### Table of distance to the site's neighbours and density of states near the Fermi level for point defects in crystals that contain tantalum

This table holds calculated distance to the site's neighbours and density of states near the Fermi level for 6 point defects in crystals that contain tantalum. The calculations used PBE and were run in Quantum ESPRESSO 7.5.

| crystal | crystal structure | defect | mean distance to neighbours (Å) | DOS within 0.4 eV of the Fermi level (states/eV per atom) |
|---|---|---|---|---|
| TaWS4 | – | 12.5% Cl, sheet | 2.52 | 0.27 |
| Ta3NbN4 | Pm | 16.7% Zr | 2.18 | 0.32 |
| TaNbC2 | R-3m | Mo-doped, cell of 28 atoms | 2.25 | 0.34 |
| Ta2N | P-31m | 16.7% Sb | 2.61 | 0.36 |
| TaMoSe4 | – | 16.7% Bi, sheet | 2.84 | 0.42 |
| Ti3TaSi8 | Amm2 | 12.5% Sb | 2.77 | 0.49 |

At the top of the density of states near the Fermi level range is Ti3TaSi8 with 12.5% Sb with 0.49 states/eV per atom, and at the bottom is TaWS4 with 12.5% Cl with 0.27 states/eV per atom. Crystals with a higher density of states near the Fermi level mostly have a larger distance to the site's neighbours as well. The tendency does not hold for Ta3NbN4 with 16.7% Zr and TaWS4 with 12.5% Cl. With 0.32 states/eV per atom against 0.27 states/eV per atom, Ta3NbN4 with 16.7% Zr has the higher density of states near the Fermi level, but its distance to the site's neighbours, 2.18 Å, is smaller than that of TaWS4 with 12.5% Cl, 2.52 Å.